## Minimum direct gap and electron affinity of single layers

Here we look at 11 single layers. For each one, the table gives the minimum direct gap and electron affinity, calculated with PBEsol+D3 using SIESTA.

| crystal | minimum direct gap (eV) | electron affinity (eV) |
|---|---|---|
| MgH2O2 | 4.020 | 0.483 |
| Bi2Te3 | 1.291 | 4.318 |
| CuCl | 1.632 | 3.770 |
| MgCdCl4 | 4.444 | 3.546 |
| SnSe2 | 1.154 | 5.331 |
| In3Se2S | 1.948 | 4.211 |
| ZnGeBr6 | 1.334 | 5.480 |
| CuI | 2.491 | 1.992 |
| Bi2S3 | 1.452 | 5.290 |
| Bi2Se3 | 1.353 | 5.024 |
| CdBr2 | 3.574 | 3.517 |

- Among these crystals, the minimum direct gap is largest for MgCdCl4, where it reaches 4.444 eV. It is smallest for SnSe2, at 1.154 eV.
- In this table, a larger electron affinity mostly comes with a smaller minimum direct gap. We should read this as a tendency, since not every pair of crystals follows it.
- We can see an exception when we compare MgCdCl4 with CuI. MgCdCl4 has the larger electron affinity (3.546 eV against 1.992 eV), and yet its minimum direct gap of 4.444 eV is larger than the 2.491 eV of CuI.